### Worked example: elastic constant C11, shear modulus, elastic constant C44 and elastic constant C12 of crystals of two elements

We start with a table of 17 crystals of two elements. Its columns show the elastic constant C11, shear modulus, elastic constant C44 and elastic constant C12, each calculated with GPAW 26.7.0 at the PBE+D3 level.

| crystal | structure | C11 (GPa) | shear modulus (GPa) | C44 (GPa) | C12 (GPa) |
|---|---|---|---|---|---|
| LiBr | zinc blende | 28 | 7 | 10.27 | 21 |
| CuBr | zinc blende | 61 | 11 | 16.70 | 49 |
| CdTe | wurtzite | 58 | 13 | 10.58 | 34 |
| CdSe | zinc blende | 61 | 14 | 21.06 | 46 |
| BaHg | CsCl type | 40 | 15 | 17.90 | 18 |
| LiPb | CsCl type | 54 | 15 | 17.17 | 28 |
| InS | rock salt | 79 | 15 | 16.41 | 51 |
| LiHg | CsCl type | 44 | 17 | 27.00 | 27 |
| CaHg | CsCl type | 62 | 23 | 28.84 | 28 |
| Mg2Sn | antifluorite | 70 | 24 | 27.21 | 29 |
| AlSb | wurtzite | 96 | 29 | 23.33 | 36 |
| LaSn3 | Cu3Au type | 88 | 31 | 38.98 | 44 |
| AlAs | wurtzite | 127 | 39 | 31.38 | 49 |
| Mg2Ge | antifluorite | 111 | 45 | 45.01 | 23 |
| SrO | rock salt | 177 | 58 | 52.55 | 45 |
| MgO | rock salt | 302 | 128 | 145.38 | 89 |
| SiC | P6_3mc | 493 | 188 | 161.40 | 111 |

The shear modulus ranges from 7 GPa for LiBr up to 188 GPa for SiC. As a rule, crystals with a higher shear modulus also have a higher elastic constant C44, though there are exceptions. Not every pair follows this. The elastic constant C44 of LiPb (17.17 GPa) is lower than that of CdSe (21.06 GPa), even though LiPb has a higher shear modulus, 15 GPa against 14 GPa.